Record of minimum direct gaps for crystals that contain tellurium

For 15 crystals that contain tellurium, the minimum direct gaps were calculated with AM05 using Quantum ESPRESSO. The results are tabulated below. The crystal structures had been relaxed with PBEsol before these calculations. Mean atomic masses were taken from the formulas, not from the calculations.

| crystal | structure | mean atomic mass (u) | minimum direct gap (eV) |
|---|---|---|---|
| Mg4Te3Se | P-6m2 | 69.87 | 1.51 |
| BaTe | rock salt | 132.47 | 1.85 |
| Zn3Te2Se | P3m1 | 88.39 | 0.65 |
| Zn2TeS | P6_3mc | 72.60 | 0.32 |
| Mg2TeS | P6_3mc | 52.07 | 1.58 |
| Cd4HgTe5 | R3m | 128.82 | 0.25 |
| SnPb4Te4Se | R3m | 153.69 | 0.41 |
| Cd3Te2Se | P3m1 | 111.90 | 0.32 |
| MgZnTe2 | R3m | 86.22 | 1.38 |
| Zn2TeSe | P-4m2 | 84.33 | 0.99 |
| AlCuTe2 | Pmn2_1 | 86.43 | 0.27 |
| Zn6TeSe4S | P3m1 | 72.32 | 0.38 |
| FeTeSe | Pmn2_1 | 87.47 | 0.52 |
| Cd5Te4Se | R3m | 115.14 | 0.41 |
| ZnTe | wurtzite | 96.49 | 1.35 |

Across these crystals, the minimum direct gap showed no clear dependence on the mean atomic mass. The minimum direct gap of MgZnTe2 (1.38 eV) differed clearly from that of FeTeSe (0.52 eV), even though their mean atomic mass was nearly equal (86.22 u and 87.47 u).